Crystals that contain iron: calculated maximum atomic spin moments

I ran PW91 calculations in SIESTA for 11 crystals that contain iron, and the table below gives the maximum atomic spin moments that came out of them. The crystal structures themselves had been relaxed beforehand with PBE. The mean atomic mass is listed only for reference, since it follows from the formula rather than from the calculations.

| crystal | structure | max. spin moment of an atom (μB) | mean atomic mass (u) |
|---|---|---|---|
| CrFeO3 | R32 | 3.79 | 31 |
| Fe2SnPbO6 | R3 | 3.78 | 53 |
| ZrFe2PbO6 | R3 | 3.77 | 51 |
| TiFe2PbO6 | R3 | 3.75 | 46 |
| LuFe2O4 | C2/m | 3.63 | 50 |
| Fe5Co2Pd3 | P4/mmm | 3.11 | 72 |
| Fe5CoPd3Rh | P4mm | 3.10 | 76 |
| Fe6Co4NiPd | I4/mmm | 2.92 | 61 |
| Fe2Co3 | I4/mmm | 2.80 | 58 |
| Fe4Co3 | R-3m | 2.60 | 57 |
| Zr2GaFe3 | P6_3/mmc | 1.65 | 70 |

The mean atomic mass tends to move opposite to the maximum atomic spin moment, in the sense that crystals whose maximum atomic spin moment is larger mostly have a lower mean atomic mass. Not every pair fits, though. Fe5Co2Pd3 has a maximum atomic spin moment of 3.11 μB and Fe4Co3 one of 2.60 μB, so Fe5Co2Pd3 is the one with the larger maximum atomic spin moment, and still its mean atomic mass of 72 u is higher than the 57 u of Fe4Co3. Fe2SnPbO6 and TiFe2PbO6 go against it too, since Fe2SnPbO6 has the larger maximum atomic spin moment (3.78 μB against 3.75 μB) and yet its mean atomic mass is higher than that of TiFe2PbO6 (53 u against 46 u). CrFeO3 comes out with the largest maximum atomic spin moment in the table (3.79 μB), and Zr2GaFe3 with the smallest maximum atomic spin moment (1.65 μB). Averaged over the 5 crystals that contain oxygen, the maximum atomic spin moment is 3.74 μB, compared with 2.70 μB for the rest.